Calculated density of states near the Fermi level, formation energy and Fermi velocity for crystals that contain nitrogen

Below are the density of states near the Fermi level, formation energy and Fermi velocity of 11 crystals that contain nitrogen. All values were calculated with PBE using VASP 6.6.1.

| crystal | structure | DOS within 0.2 eV of the Fermi level (states/eV per atom) | formation energy (eV/atom) | mean Fermi velocity (×10⁵ m/s) |
|---|---|---|---|---|
| Ag2HN | R3m | 0.20 | 0.657 | 2.056 |
| In2PN | P4/mmm | 0.43 | 0.437 | 4.683 |
| InN | WC type | 0.18 | 0.664 | 4.003 |
| Cu2HN | R3m | 0.18 | 0.564 | 2.009 |
| TiCrN2 | P3m1 | 0.67 | -0.857 | 3.348 |
| VMoN2 | Pmm2 | 0.50 | -0.779 | 3.751 |
| TiSnN2 | R-3m | 0.17 | -0.430 | 2.945 |
| AlInSbN | Cm | 0.30 | 0.300 | 5.068 |
| HfNbCN | P4/mmm | 0.37 | -1.162 | 7.688 |
| Ti2N | R-3m | 0.84 | -1.256 | 2.907 |
| ZrTaN2 | P3m1 | 0.72 | -0.972 | 2.898 |

The table shows a tendency for a higher density of states near the Fermi level to go along with a lower formation energy. One exception is Ag2HN: its density of states near the Fermi level is higher than that of TiSnN2 (0.20 states/eV per atom against 0.17 states/eV per atom), yet its formation energy is higher (0.657 eV/atom against -0.430 eV/atom). The highest density of states near the Fermi level in the table belongs to Ti2N (0.84 states/eV per atom), the lowest to TiSnN2 (0.17 states/eV per atom).